# Fermi velocity, lattice parameter c, c-axis product of resistivity and mean free path and c-axis Drude plasma energy in crystals of space group I4/mmm that contain molybdenum, calculated values

Calculated data: Fermi velocity, lattice parameter c, c-axis product of resistivity and mean free path and c-axis Drude plasma energy of 12 crystals of space group I4/mmm that contain molybdenum. Method: r2SCAN. Program: unnamed code.

```
crystal  mean Fermi velocity (×10⁵ m/s)    c (Å)  c-axis product of resistivity and mean free path (×10⁻¹⁶ Ω m²)  c-axis Drude plasma energy (eV)
Pd2Mo                               2.1   8.3159                                                          14.348                              3.4
Pt2Mo                               2.4   8.2564                                                          31.541                              2.3
Pd3Mo                               4.0   8.0009                                                          21.505                              2.9
RuMo2                               4.3   9.2565                                                           6.636                              6.6
Ru2Mo                               4.4  11.6547                                                           5.262                              6.8
Pt3Mo                               4.5   8.0565                                                          14.640                              4.0
TiMo2                               4.9   9.5813                                                          14.780                              4.4
TiAl2Mo                             4.9   8.2589                                                           8.367                              6.0
VMo2                                7.1   9.2694                                                           8.128                              7.0
WMo2                                7.5   9.4665                                                           6.702                              8.1
NbMo2                               7.8   9.6409                                                           9.767                              6.7
TaMo2                               8.1   9.6263                                                          10.634                              6.4
```

There is a tendency here. Crystals with a higher c-axis Drude plasma energy usually have a higher Fermi velocity. Compare RuMo2 with TiMo2. RuMo2 has the higher c-axis Drude plasma energy (6.6 eV against 4.4 eV), but its Fermi velocity is lower (4.3 ×10⁵ m/s against 4.9 ×10⁵ m/s). Compare Ru2Mo with NbMo2. C-axis Drude plasma energy: 6.8 eV and 6.7 eV, nearly the same. Fermi velocity: 4.4 ×10⁵ m/s and 7.8 ×10⁵ m/s, clearly different. The series VMo2 7.1 ×10⁵ m/s, NbMo2 7.8 ×10⁵ m/s, TaMo2 8.1 ×10⁵ m/s replaces one element by the next one down its group. The Fermi velocity increases every time.